**Films with (001) faces: minimum direct gap and ionisation energy**

We ran r2SCAN calculations in GPAW on 13 films with (001) faces, and what you see in the table are the resulting minimum direct gap and ionisation energy. One thing to keep in mind: the structures were relaxed beforehand with a different method, PBE.

| crystal | crystal structure | film | minimum direct gap (eV) | ionisation energy (eV) |
|---|---|---|---|---|
| ScN(001) | rock salt | 4.5 Å | 0.9 | 3.506 |
| Ge(001) | diamond | 14.4 Å, H-capped | 0.9 | 4.736 |
| CaMgS2(001) | – | 10 Å, Ca at the surface | 3.1 | 4.789 |
| Si(001) | diamond | 13.7 Å, H-capped | 1.2 | 5.078 |
| Mg3Si3Se2O7(001) | – | 7 Å, Se at the surface | 1.5 | 5.184 |
| CdSe2(001) | Pa-3 | 13.5 Å | 1.3 | 5.237 |
| BiS2(001) | C2/m | 22.0 Å | 1.7 | 5.256 |
| AgBr(001) | rock salt | 14.6 Å | 2.7 | 5.652 |
| MgS(001) | – | 10 Å, Mg at the surface | 4.0 | 5.861 |
| KF(001) | rock salt | 13.6 Å | 6.0 | 6.351 |
| NaBr(001) | rock salt | 15.1 Å | 5.0 | 6.730 |
| TiO2(001) | P4_2/mnm | 5.9 Å | 3.1 | 7.207 |
| GeO2(001) | P4_12_12 | 11.0 Å | 2.6 | 8.501 |

So minimum direct gap and ionisation energy tend to rise together, and a larger minimum direct gap generally means a higher ionisation energy. If you compare MgS(001) with GeO2(001), it goes against the trend. MgS(001) has the larger minimum direct gap (4.0 eV against 2.6 eV), and still its ionisation energy (5.861 eV) is lower than that of GeO2(001) (8.501 eV). For ionisation energy, the two ends are GeO2(001) at 8.501 eV and ScN(001) at 3.506 eV. Averaged over the 3 crystals that contain oxygen, the ionisation energy is 6.964 eV, while the others come to 5.320 eV.